Results for crystals that contain sulfur: band gaps

For 8 crystals that contain sulfur, the band gaps given here were obtained from calculations with HSE06+D3(BJ), performed in VASP. The atomic positions and cell shapes were taken from earlier relaxations carried out with LDA. The mean atomic mass requires no calculation of the crystal, since it is fixed by the chemical formula.

| crystal | mean atomic mass (u) | band gap (eV) |
|---|---|---|
| Cd2Hg2Te2SeS (Pmm2) | 124 | 0.7 |
| Cd2TeS (P3m1) | 96 | 1.0 |
| Mg2Hg2Te2SeS (Pmm2) | 102 | 1.3 |
| Zn2TeS (P3m1) | 73 | 1.3 |
| Cd8SeS7 (P3m1) | 75 | 1.9 |
| Mg2TeS (P3m1) | 52 | 2.5 |
| Ca2TeS (P-6m2) | 60 | 3.2 |
| ZnS (R3m) | 49 | 3.7 |

- The band gap and the mean atomic mass vary largely in opposite directions: a larger band gap usually coincides with a lower mean atomic mass.
- A counterexample is provided by Mg2Hg2Te2SeS and Cd2TeS. With a band gap of 1.3 eV, Mg2Hg2Te2SeS exceeds the 1.0 eV of Cd2TeS in this respect, yet its mean atomic mass is higher: 102 u, as opposed to 96 u for Cd2TeS.
- Among the crystals in the table, 3 contain cadmium. Their mean band gap is 1.2 eV, compared with 2.4 eV for the remainder.